# Crystals of space group Pm that contain nitrogen and their calculated density and band gap

The following values are calculated, not measured: density and band gap for 11 crystals of space group Pm that contain nitrogen, obtained with PW91 in SIESTA 5.4.2. Measured band gaps are generally larger than those obtained with PW91.

```
crystal      density (g/cm³)  band gap (eV)
MgScGaSnN4               4.7            1.1
In3AsPN                  5.4            0.0
ZrSi3GeSnN8              4.4            1.8
ScAl2GaN4                3.9            3.1
TaNbCN                  11.0            0.0
Zr2Si3GeN8               4.2            2.1
YScAl2N4                 3.7            2.3
Si3GeSn2N8               4.7            1.5
ScAl2BN4                 3.4            2.2
Ga5In3N8                 6.2            0.6
ScAl2InN4                4.3            2.3
```

ScAl2BN4 shows the lowest density (3.4 g/cm³), and TaNbCN the highest (11.0 g/cm³). Crystals with a larger band gap tend to have a lower density, although the trend is not strict. An exception is ScAl2GaN4: its band gap (3.1 eV) is larger than that of ScAl2BN4 (2.2 eV), yet its density (3.9 g/cm³) is higher than that of ScAl2BN4 (3.4 g/cm³). The 5 crystals that contain scandium have a mean density of 4.0 g/cm³, against 6.0 g/cm³ for the others.